## A table of crystals of space group I-42m that contain tin with their formation energy and band gap

Below are 18 crystals of space group I-42m that contain tin. Their formation energy and band gap come from r2SCAN calculations carried out in the unnamed plane-wave code.

| crystal | formation energy (eV/atom) | band gap (eV) |
|---|---|---|
| CaRu4Sn6 | -0.27 | 0.000 |
| Ga4GeSn3 | 0.17 | 0.000 |
| Ge4SnPb3 | 0.18 | 0.000 |
| Ga4Sn3Pb | 0.17 | 0.000 |
| ZnAu2SnTe4 | -0.19 | 0.000 |
| CdCu2SnSe4 | -0.45 | 0.000 |
| Cu2HgSnTe4 | -0.19 | 0.000 |
| CdAg2SnTe4 | -0.27 | 0.150 |
| ZnAg2SnS4 | -0.50 | 0.671 |
| Si3Ge4Sn | 0.04 | 0.705 |
| ZrHf2SnSe8 | -1.05 | 0.759 |
| ZrHf2SnS8 | -1.31 | 1.315 |
| GeSn3O8 | -1.71 | 1.801 |
| BaCaSn2O6 | -2.43 | 2.385 |
| SrCaSn2O6 | -2.45 | 2.812 |
| BaZr2SnO6 | -3.06 | 3.037 |
| Zr2HfSnO8 | -3.23 | 4.447 |
| Hf3SnO8 | -3.25 | 4.449 |

A mean band gap of 3.155 eV holds for the 6 crystals that contain oxygen, against 0.300 eV for the rest. A higher formation energy tends to go with a smaller band gap in this table. For Si3Ge4Sn and CdCu2SnSe4, the formation energy is 0.04 eV/atom and -0.45 eV/atom, and the band gap is 0.705 eV and 0.000 eV. Here the crystal with the higher formation energy has the larger band gap, against the tendency.